This page gathers minimum optical phonon frequency, maximum zone-centre phonon frequency without LO shift and formation energy for 11 crystals that contain nitrogen. None of these numbers are measured. They come from PET-MAD-S 1.6 calculations run in UPET 0.3.1. Unlike the other columns, the mean atomic mass is taken from the formula and not from the calculations.

| crystal | structure | min. optical phonon at Γ (cm⁻¹) | max. phonon at Γ, no LO shift (cm⁻¹) | formation energy (eV/atom) | mean atomic mass (u) |
|---|---|---|---|---|---|
| Al2InP2N | P3m1 | 72 | 553.21 | -0.3857 | 41 |
| Zr2Ti3N5 | C2/m | 179 | 587.85 | -1.9276 | 40 |
| HfRu3N4 | C2/m | -248 | 626.80 | -0.1713 | 67 |
| Al3GaSb3N | Cm | -119 | 642.61 | -0.1747 | 66 |
| Li2NCl | P-6m2 | 50 | 1466.70 | -1.1459 | 16 |
| HfTi2N3 | I4/mmm | 132 | 576.48 | -1.9595 | 53 |
| AlN | wurtzite | 249 | 733.56 | -1.6490 | 20 |
| InBi2N3 | P-3m1 | -113 | 495.48 | 0.5659 | 96 |
| AlGaAsN | P3m1 | 128 | 550.98 | -0.4572 | 46 |
| ZrHfMo2N4 | P2/m | 20 | 562.90 | -1.0700 | 65 |
| AlGaSbN | Cm | 45 | 835.64 | -0.3821 | 58 |

- On the whole, a higher formation energy goes with a lower minimum optical phonon frequency in this table. Expect some exceptions.
- The tendency does not hold for Al2InP2N and ZrHfMo2N4. The formation energy of Al2InP2N is -0.3857 eV/atom and that of ZrHfMo2N4 is -1.0700 eV/atom, but the minimum optical phonon frequency of Al2InP2N (72 cm⁻¹) is higher than that of ZrHfMo2N4 (20 cm⁻¹).
- Among these crystals, AlN has the highest minimum optical phonon frequency (249 cm⁻¹) and HfRu3N4 the lowest (-248 cm⁻¹).

In the table below, a negative phonon frequency stands for an imaginary one. An imaginary frequency means the structure is not stable in this form.